# Crystals of space group R3m and their effective hole mass, band gap and elastic constant C12

The table below lists effective hole mass, band gap and elastic constant C12 for 9 crystals of space group R3m. All values were calculated with PBE in VASP 6.6.1.

```
crystal     hole mass (mₑ)  band gap (eV)  C12 (GPa)
BaSrSO                0.66           2.22      48.95
MgHfO3                1.73           1.90     107.81
LiYTe2                1.06           1.54      17.49
B4P3N                 0.32           0.92     134.77
Hf2Si3C5              0.43           0.77      97.37
Mg2AsI                0.33           0.72      27.34
MgPbTeSe              0.27           0.55      30.09
ZrHfNi2Sn2            0.59           0.42      73.22
Zn4CdTe2S3            0.22           0.33      38.33
```

- Knowing the band gap of a crystal here tells you little about its elastic constant C12.
- 3 crystals in the table contain tellurium. Their mean elastic constant C12 is 28.64 GPa, against 81.58 GPa for the others.
- B4P3N comes out with the highest elastic constant C12, 134.77 GPa. At the other end is LiYTe2, with 17.49 GPa.

One limit applies to the whole list. The calculations do not show whether the crystals can be made, and some are only on paper.